Crystals of space group R-3 that contain oxygen compared by band gaps

Here we collect calculated band gaps for 16 crystals of space group R-3 that contain oxygen. The calculations used LDA and were run in FLEUR. Structural relaxation was done beforehand with PBEsol. Unlike the other columns, the mean atomic mass follows from the chemical formula and needs no calculation.

| crystal | mean atomic mass (u) | band gap (eV) |
|---|---|---|
| Li8VO6 | 13 | 0.00 |
| Li8SnO6 | 18 | 4.02 |
| Li8HfO6 | 22 | 5.35 |
| Li8PtO6 | 23 | 2.16 |
| MgTiO3 | 24 | 3.56 |
| LiAsO3 | 26 | 3.59 |
| Sc2O3 | 28 | 4.04 |
| Al6WO12 | 28 | 3.09 |
| TiMnO3 | 30 | 0.96 |
| SiGe3O8 | 31 | 1.66 |
| MnCoO3 | 32 | 0.00 |
| NaNbO3 | 33 | 4.09 |
| CdGeO3 | 47 | 1.53 |
| Ba2LaRuO6 | 61 | 0.00 |
| Ba2LaSbO6 | 63 | 4.04 |
| La2HfPbO6 | 76 | 2.31 |

With band gaps of 4.09 eV and 4.04 eV, NaNbO3 and Ba2LaSbO6 are hardly different in this respect. Their mean atomic masses, 33 u and 63 u, are clearly apart. Sorting the table by band gap does not bring the mean atomic mass into any recognizable order.